Table of onset of strong absorption, extinction coefficient at 589 nm, volume per atom and formation energy for crystals that contain magnesium

The onset of strong absorption, extinction coefficient at 589 nm, volume per atom and formation energy below were calculated for 10 crystals that contain magnesium with HSE06, using VASP.

<table>
<tr><th>crystal</th><th>onset of absorption above 10 per μm (eV)</th><th>extinction coefficient at 589 nm</th><th>volume per atom (Å³)</th><th>formation energy (eV/atom)</th></tr>
<tr><td>MgAs2P2 (P2_1/c)</td><td>2.558</td><td>0.185</td><td>21.5</td><td>-0.3101</td></tr>
<tr><td>Mg3BeGe4P8 (C2)</td><td>2.964</td><td>0.010</td><td>20.8</td><td>-0.3257</td></tr>
<tr><td>MgGeP2 (I-42d)</td><td>3.070</td><td>0.000</td><td>21.9</td><td>-0.3755</td></tr>
<tr><td>MgP4 (P2_1/c)</td><td>2.992</td><td>0.071</td><td>19.5</td><td>-0.3796</td></tr>
<tr><td>Mg3ZnSe4 (P-43m)</td><td>4.287</td><td>0.000</td><td>25.5</td><td>-1.2708</td></tr>
<tr><td>Mg3ZnSe2S2 (Cmm2)</td><td>4.630</td><td>0.000</td><td>23.6</td><td>-1.3208</td></tr>
<tr><td>Mg3ZnSe2S2 (Pm)</td><td>4.680</td><td>0.000</td><td>23.6</td><td>-1.3233</td></tr>
<tr><td>Mg3ZnS4 (P-43m)</td><td>5.084</td><td>0.000</td><td>21.9</td><td>-1.3870</td></tr>
<tr><td>Mg4ZnHgO6 (P-3m1)</td><td>3.545</td><td>0.000</td><td>10.2</td><td>-2.1043</td></tr>
<tr><td>Mg4ZnSnO6 (P-3m1)</td><td>1.442</td><td>1.102</td><td>10.3</td><td>-2.1701</td></tr>
</table>

Crystals with a higher onset of strong absorption mostly have a lower extinction coefficient at 589 nm. Compare MgP4 and Mg3BeGe4P8: the onset of strong absorption of MgP4 is higher (2.992 eV against 2.964 eV), but its extinction coefficient at 589 nm is higher (0.071 against 0.010). Of the crystals, 3 contain sulfur. Their mean onset of strong absorption is 4.798 eV, against 2.980 eV for the others.